## Computed mean nearest-neighbour distance, work function, density of states near the Fermi level and net spin moment per atom for a set of films that contain manganese

The table below summarises the mean nearest-neighbour distance, work function, density of states near the Fermi level and net spin moment per atom of 6 films that contain manganese. All values were obtained from PBE calculations performed in the unnamed code.

| crystal | crystal structure | film | mean nearest-neighbour distance (Å) | work function (eV) | DOS within 0.2 eV of the Fermi level (states/eV per atom) | net moment per atom (μB) |
|---|---|---|---|---|---|---|
| NbMnGe2Pb2(100) | – | 8 Å, Pb at the surface | 2.7458 | 4.23 | 0.84 | 0.37 |
| MnAl2Ni(110) | P4/mmm | 4.0 Å | 2.4928 | 4.52 | 0.80 | 0.82 |
| MnFeGe4(100) | – | 9 Å, Ge at the surface | 2.4287 | 4.50 | 0.72 | 0.53 |
| Mn2SiGe(100) | P2_1 | 4.6 Å | 2.4093 | 4.36 | 0.66 | 1.19 |
| MnZnPd4(010) | P2_1/m | 6.2 Å | 2.5823 | 4.65 | 0.40 | 0.81 |
| MnPtTe2(10-10) | P-3m1 | 7.4 Å | 2.6937 | 4.68 | 0.37 | 1.21 |

A larger net spin moment per atom is, for the most part, accompanied by a lower density of states near the Fermi level. One exception is MnAl2Ni(110) relative to MnFeGe4(100). The net spin moment per atom is 0.82 μB for MnAl2Ni(110) and 0.53 μB for MnFeGe4(100), but the density of states near the Fermi level of MnAl2Ni(110), 0.80 states/eV per atom, is higher than the 0.72 states/eV per atom of MnFeGe4(100).